Table entries give the Debye temperature, Poisson's ratio and elastic constant C44 for 10 crystals of two elements. These values come from SevenNet-0 calculations carried out in SevenNet.

\begin{tabular}{lrrrr}
\hline
crystal & structure & elastic Debye temperature (K) & Poisson's ratio & C44 (GPa) \\
\hline
CoCu7 & P-6m2 & 269 & 0.387 & 12.86 \\
Ta3Nb & P4/mmm & 110 & 0.473 & 6.25 \\
SiO2 & rutile & 1166 & 0.226 & 214.93 \\
NiCu3 & Cu3Au type & 321 & 0.374 & 54.40 \\
MnPt3 & Cu3Au type & 213 & 0.410 & 51.44 \\
NiAu3 & Cu3Au type & 123 & 0.453 & 12.75 \\
MnCo3 & Cu3Au type & 389 & 0.273 & 82.86 \\
ZnO & zinc blende & 372 & 0.373 & 60.71 \\
NiTe & NiAs type & 152 & 0.449 & 5.63 \\
LaAl2 & cubic Laves & 211 & 0.395 & 12.00 \\
\hline
\end{tabular}

The elastic constant C44 ranges from 5.63 GPa for NiTe to 214.93 GPa for SiO2. The table shows a tendency for the elastic constant C44 to grow as the Debye temperature grows. The tendency does not hold for CoCu7 and MnPt3. Of the two, CoCu7 has the higher Debye temperature, at 269 K compared with 213 K. Its elastic constant C44, however, is lower: 12.86 GPa compared with 51.44 GPa.